Using the unnamed code with HSE06, we computed the gap between filled and empty levels and maximum atomic spin moment of 8 point defects in crystals that contain chlorine. The results are listed in the table. The crystal structures used here had been relaxed beforehand with PBEsol.

\begin{tabular}{lrrrr}
\hline
crystal & crystal structure & defect & gap between filled and empty levels (eV) & max. spin moment of an atom (μB) \\
\hline
Na6MnCl8 & Fm-3m & Cl vacancy (5-fold site), cell of 29 atoms & 0.873 & 4.487 \\
CsNiCl3 & P6\_3/mmc & 25\% Cu & 2.502 & 1.663 \\
Cs5RbCl6 & P-3m1 & H interstitial, cell of 37 atoms & 4.393 & 0.819 \\
Cs3Rb3IBr2Cl3 & Cmm2 & Se-doped, cell of 36 atoms & 1.258 & 0.759 \\
Cd2H2BrClO2 & P3m1 & 11.1\% S & 0.000 & 0.485 \\
Na6BrCl5 & C2/m & Na vacancy (next to 1 Br and 5 Cl), cell of 35 atoms & 0.000 & 0.307 \\
Na3Ag2Cl5 & Immm & Ag vacancy, cell of 29 atoms & 0.172 & 0.177 \\
CdHClO & P6\_3mc & Cd vacancy, cell of 31 atoms & 0.000 & 0.162 \\
\hline
\end{tabular}

The mean gap between filled and empty levels was 2.718 eV for the 3 crystals that contain caesium and 0.209 eV for the remaining ones. I found that a larger maximum atomic spin moment usually went together with a larger gap between filled and empty levels. The Cl vacancy in Na6MnCl8 and the H interstitial in Cs5RbCl6 went against this. With 4.487 μB, the Cl vacancy in Na6MnCl8 had a larger maximum atomic spin moment than the H interstitial in Cs5RbCl6, which had 0.819 μB. Even so, the gap between filled and empty levels of the Cl vacancy in Na6MnCl8, 0.873 eV, was smaller than that of the H interstitial in Cs5RbCl6, 4.393 eV.